**The maximum atomic spin moment and ionisation energy of films that contain oxygen, as calculated**

The following table holds calculated values of the maximum atomic spin moment and ionisation energy for 8 films that contain oxygen. The calculations were done with r2SCAN in the unnamed code.

| crystal | crystal structure | film | max. spin moment of an atom (μB) | ionisation energy (eV) |
|---|---|---|---|---|
| GdNbO4(101) | I4_1/a | 9.4 Å | 6.9 | 5.65 |
| V2Mn2O7(010) | C2/m | 4.3 Å | 3.9 | 4.93 |
| CuWO4(010) | P2/c | 11.0 Å | 0.7 | 7.67 |
| Nb2Cu3O8(001) | P-1 | 17.3 Å | 0.7 | 7.54 |
| TiFeO3(0001) | R-3 | 9.2 Å | 3.5 | 4.06 |
| CrIn2TeO8(010) | Cmmm | 3.4 Å | 1.9 | 6.36 |
| Zn2CuAs2O8(001) | P-1 | 18.8 Å | 0.7 | 7.63 |
| NiWO4(110) | P2/c | 10.6 Å | 1.7 | 7.78 |

The maximum atomic spin moment and the ionisation energy broadly run in opposite directions: the crystals with a larger maximum atomic spin moment mostly have a lower ionisation energy. This does not hold for GdNbO4(101) and TiFeO3(0001). The maximum atomic spin moment of GdNbO4(101) is larger (6.9 μB against 3.5 μB), but its ionisation energy is higher, at 5.65 eV against 4.06 eV. A mean maximum atomic spin moment of 0.7 μB is found for the 3 crystals that contain copper, compared with 3.6 μB for the rest.